Table of outward shift of the neighbours and density of states near the Fermi level for point defects in crystals that contain sulfur

For 8 point defects in crystals that contain sulfur we calculated the outward shift of the neighbours and density of states near the Fermi level with r2SCAN in VASP 6.6.1, and the results are gathered in the table below.

| crystal | crystal structure | defect | mean outward shift of neighbours (Å) | DOS within 0.4 eV of the Fermi level (states/eV per atom) |
|---|---|---|---|---|
| Co2NiS4 | spinel | S vacancy, cell of 27 atoms | 0.16 | 0.62 |
| NiSbS | P2_13 | Sb-on-S antisite, cell of 24 atoms | 0.13 | 0.42 |
| CoS2 | Pa-3 | Co-on-S antisite, cell of 24 atoms | 0.06 | 0.33 |
| TaS2 | – | Ta vacancy, sheet, cell of 35 atoms | 0.03 | 0.37 |
| NbS | NiAs type | S vacancy, cell of 35 atoms | 0.03 | 0.60 |
| TaBiSN2 | P-6m2 | S vacancy (6-fold site), cell of 29 atoms | −0.01 | 0.19 |
| Sb2AsS2 | C2/m | As vacancy, cell of 29 atoms | −0.07 | 0.13 |
| ReMoTe2S2 | Imm2 | S-on-Re antisite, cell of 24 atoms | −0.13 | 0.36 |

Sorting the table by outward shift of the neighbours shows the density of states near the Fermi level mostly rising with it, so crystals with a larger outward shift of the neighbours usually have a higher density of states near the Fermi level. The S vacancy in TaBiSN2 and the S-on-Re antisite in ReMoTe2S2 break the pattern: the S vacancy in TaBiSN2 has the larger outward shift of the neighbours of the two (−0.01 Å versus −0.13 Å), and still its density of states near the Fermi level (0.19 states/eV per atom) is lower than that of the S-on-Re antisite in ReMoTe2S2 (0.36 states/eV per atom). The outward shift of the neighbours ranges from −0.13 Å for the S-on-Re antisite in ReMoTe2S2 up to 0.16 Å for the S vacancy in Co2NiS4.